**Table of maximum gap near the Fermi level and maximum shift of a host atom for point defects in crystals that contain oxygen**

The table lists the maximum gap near the Fermi level and maximum shift of a host atom of 8 point defects in crystals that contain oxygen, calculated with PBEsol in Quantum ESPRESSO 7.5.

```
crystal     crystal structure                                               defect  max. gap near the Fermi level (eV)  max. shift of a host atom (Å)
La4Se3O4                 Amm2           Se vacancy (5-fold site), cell of 32 atoms                                1.11                           1.32
BaTiO3                   P4mm                         Ba vacancy, cell of 29 atoms                                2.02                           0.09
Zn2Al3GaO8               R-3m  O vacancy (next to 3 Al and 1 Zn), cell of 27 atoms                                2.08                           0.40
HfTiO4                   P2_1                  Hf-on-Ti antisite, cell of 24 atoms                                2.74                           0.10
La2O3                   P-3m1                    La interstitial, cell of 31 atoms                                3.02                           0.29
TiGeO4                  F-43m                         Ti vacancy, cell of 23 atoms                                3.49                           0.10
Al2O3                    R-3c                     O interstitial, cell of 41 atoms                                4.73                           0.73
SiO2                    I-4m2            O vacancy (site 2 of 3), cell of 29 atoms                                5.38                           0.20
```

The O vacancy in SiO2 has the largest maximum gap near the Fermi level in the set, 5.38 eV, while the Se vacancy in La4Se3O4 has the smallest maximum gap near the Fermi level, 1.11 eV. Within this table, the maximum shift of a host atom cannot be read from the maximum gap near the Fermi level.